# A table of substitution energy, change in volume per atom and distance to the site's neighbours for indium-doped crystals

The table below lists the substitution energy, change in volume per atom and distance to the site's neighbours of 12 indium-doped crystals, calculated with SevenNet-0 in SevenNet 0.13.0.

| crystal | crystal structure | defect | substitution energy (eV) | change in volume (%) | mean distance to neighbours (Å) |
|---|---|---|---|---|---|
| MgO | rock salt | In-doped, cell of 32 atoms | 4.942 | 4.7 | 2.31 |
| Si3GeO8 | Pmmm | In-doped, cell of 48 atoms | 5.793 | 3.9 | 2.08 |
| Sr3CrN3 | P6_3/m | In-doped, cell of 28 atoms | 2.666 | 3.1 | 2.16 |
| Ti2GaCuO6 | R3 | In-doped, cell of 40 atoms | 0.508 | 2.5 | 2.17 |
| PdTe | NiAs type | In-doped, cell of 32 atoms | 0.413 | 2.1 | 3.02 |
| Al3Ga2 | C2/m | In-doped, cell of 30 atoms | 0.436 | 2.0 | 3.02 |
| LaScPd6 | P4/mmm | In-doped, cell of 32 atoms | 0.033 | 1.1 | 2.90 |
| Si3Ge | P3m1 | In-doped, cell of 64 atoms | 0.803 | 0.8 | 2.57 |
| MgCdS2 | R-3m | In-doped, cell of 28 atoms | 0.296 | 0.6 | 2.73 |
| Al2CdTe4 | I-4 | In-doped, cell of 35 atoms | 0.356 | 0.4 | 2.89 |
| CdPbSeS | R3m | In-doped, cell of 28 atoms | -0.112 | 0.1 | 2.78 |
| Li4GaAu2Pb | R3m | In-doped, cell of 32 atoms | -0.358 | -1.3 | 3.01 |

There is a clear tendency in the table. Crystals whose change in volume per atom is larger usually have a substitution energy that is higher. Not every pair follows this. For In-doped PdTe and In-doped Si3Ge the change in volume per atom is 2.1 % and 0.8 %, and the substitution energy is 0.413 eV and 0.803 eV, so In-doped PdTe has the larger change in volume per atom but the lower substitution energy.

In-doped LaScPd6 and In-doped Al2CdTe4 also break the trend. Of the two, In-doped LaScPd6 has the larger change in volume per atom, 1.1 % compared with 0.4 %, yet its substitution energy, 0.033 eV, is lower than that of In-doped Al2CdTe4, 0.356 eV. Take the 3 crystals that contain oxygen. Their mean substitution energy is 3.748 eV, against 0.504 eV for the others. The defect energies are for neutral defects, with atoms exchanged with the pure elements.